The following table gives the calculated work function, mean nearest-neighbour distance and surface energy of 14 films with (001) faces. The calculations were carried out with PBEsol in VASP 6.6.1.

| crystal | crystal structure | film | work function (eV) | mean nearest-neighbour distance (Å) | surface energy (J/m²) |
|---|---|---|---|---|---|
| CaBi2(001) | Cmcm | 9.1 Å | 3.595 | 3.11 | 0.6 |
| Nb(001) | bcc | 19.6 Å | 3.685 | 2.79 | 2.6 |
| TiSi2(001) | Fddd | 12.8 Å | 3.716 | 2.51 | 2.1 |
| Mo(001) | bcc | 11.0 Å | 4.011 | 2.65 | 3.6 |
| Al12W(001) | Im-3 | 3.8 Å | 4.208 | 2.67 | 1.4 |
| TiAl2(001) | Cmcm | 5.6 Å | 4.211 | 2.71 | 1.9 |
| IrSn4(001) | Ccce | 6.3 Å | 4.214 | 2.61 | 1.1 |
| NiGe(001) | Pnma | 5.7 Å | 4.380 | 2.32 | 1.6 |
| NiCu(001) | C2/m | 15.4 Å | 4.446 | 2.42 | 2.4 |
| ReTeS(001) | F-43m | 5.0 Å | 4.799 | 2.44 | 0.7 |
| Fe(001) | fcc | 3.4 Å | 4.843 | 2.41 | 2.8 |
| CoIrSi2(001) | P2_1 | 4.6 Å | 4.844 | 2.31 | 1.8 |
| VW2(001) | Fmmm | 6.5 Å | 4.970 | 2.58 | 3.4 |
| CoP(001) | Pnma | 5.5 Å | 5.252 | 2.18 | 1.9 |

As a rule, though not without exceptions, the crystals with the larger mean nearest-neighbour distances are those with the smaller work functions. The tendency does not hold for VW2(001) and NiGe(001). Here VW2(001) has the larger mean nearest-neighbour distance (2.58 Å, against 2.32 Å for NiGe(001)), but its work function, 4.970 eV, is larger than the 4.380 eV found for NiGe(001). The largest work function in the table is found for CoP(001) (5.252 eV), and the smallest work function for CaBi2(001) (3.595 eV).